## Volume per atom, refractive index and band gap of crystals that contain hydrogen

The table below lists the volume per atom, refractive index and band gap of 6 crystals that contain hydrogen, calculated with PBEsol in VASP. Unlike the other columns, the mean atomic mass comes from the formula alone, not from the calculations.

```
crystal    structure  volume per atom (Å³)  long-wavelength refractive index  band gap (eV)  mean atomic mass (u)
AgHF2           R-3m                13.818                               1.6           1.41                 36.72
LiHSe         Pmc2_1                17.674                               1.9           2.48                 28.97
LaH3O3          P6_3                 9.725                               1.9           3.96                 27.13
K6ZnCdH10      I-42m                17.514                               1.8           3.43                 23.47
YScH6O6          P-6                 7.856                               1.9           4.03                 16.85
NaH2N           Fddd                11.101                               1.6           1.86                  9.75
```

At the two ends of the band gap range stand YScH6O6, at the top with 4.03 eV, and AgHF2, at the bottom with 1.41 eV. On the whole, the higher the refractive index, the larger the band gap. LiHSe goes against the trend when set beside K6ZnCdH10. Its refractive index is higher, 1.9 against 1.8, while its band gap is smaller, 2.48 eV against 3.43 eV.